Let's look at 12 crystals of space group I-42d. We use GPAW with PBEsol to calculate their mean nearest-neighbour distance, density, band gap and formation energy, and the table sums them up.

```
crystal  mean nearest-neighbour distance (Å)  density (g/cm³)  band gap (eV)  formation energy (eV/atom)
SiSn3                                   2.82            6.670            0.0                       0.116
CdPbAs2                                 2.65            6.647            0.0                       0.063
SiPbAs2                                 2.52            6.611            0.0                       0.055
ZnGeSb2                                 2.62            5.669            0.0                       0.021
Ge2SiN4                                 1.78            5.026            2.5                      -0.433
CuInS2                                  2.34            4.837            0.0                      -0.524
LiInSe2                                 2.55            4.479            1.6                      -0.839
KInSe2                                  2.75            4.079            1.3                      -0.852
NaGaSe2                                 2.53            3.963            1.7                      -0.827
Ga2SiS                                  2.40            3.813            1.3                      -0.257
GeS2                                    2.24            3.240            2.3                      -0.347
KGaS2                                   2.50            2.871            2.5                      -1.024
```

Density and formation energy tend to move together here: a higher density usually comes with a higher formation energy. Take LiInSe2 and GeS2. The density of LiInSe2 is higher, 4.479 g/cm³ against 3.240 g/cm³, but its formation energy, -0.839 eV/atom, is lower than that of GeS2, -0.347 eV/atom. Now look at CuInS2 and Ga2SiS, which give another exception. The density of CuInS2 is higher (4.837 g/cm³ versus 3.813 g/cm³), but its formation energy comes out lower than that of Ga2SiS (-0.524 eV/atom versus -0.257 eV/atom). If we scan the formation energy column, SiSn3 comes out on top and KGaS2 ends up at the bottom.